The volume per atom and formation energy of crystals of space group Pm-3n from calculation

Gathered in the table are 13 crystals of space group Pm-3n, together with their volume per atom and formation energy as calculated with UPET using PET-MAD-S 1.6.

```
crystal	volume per atom (Å³)	formation energy (eV/atom)
Nb3In	18.8	-0.0598
MgNb3	18.6	0.2632
Nb3Sb	18.5	-0.3586
Nb3Au	17.8	-0.1234
Nb3Ga	17.4	-0.2478
Nb3Rh	17.0	-0.3074
Ti3Pd	16.1	-0.3553
IrMo3	15.3	-0.0873
AlMo3	15.2	-0.2494
RhMo3	15.2	-0.0262
V3Sn	15.0	-0.1025
V3Sb	14.8	-0.2599
V3Pd	13.6	-0.1333
```

V3Pd has the smallest volume per atom in the table, 13.6 Å³, whereas that of Nb3In, 18.8 Å³, is the largest. The formation energies do not follow the volumes per atom in any recognisable way across these crystals. Although the volumes per atom of Nb3In (18.8 Å³) and MgNb3 (18.6 Å³) are almost equal, their formation energies differ markedly, at -0.0598 eV/atom and 0.2632 eV/atom. Those 6 crystals in the table that contain niobium show a mean volume per atom of 18.0 Å³, the rest one of 15.0 Å³.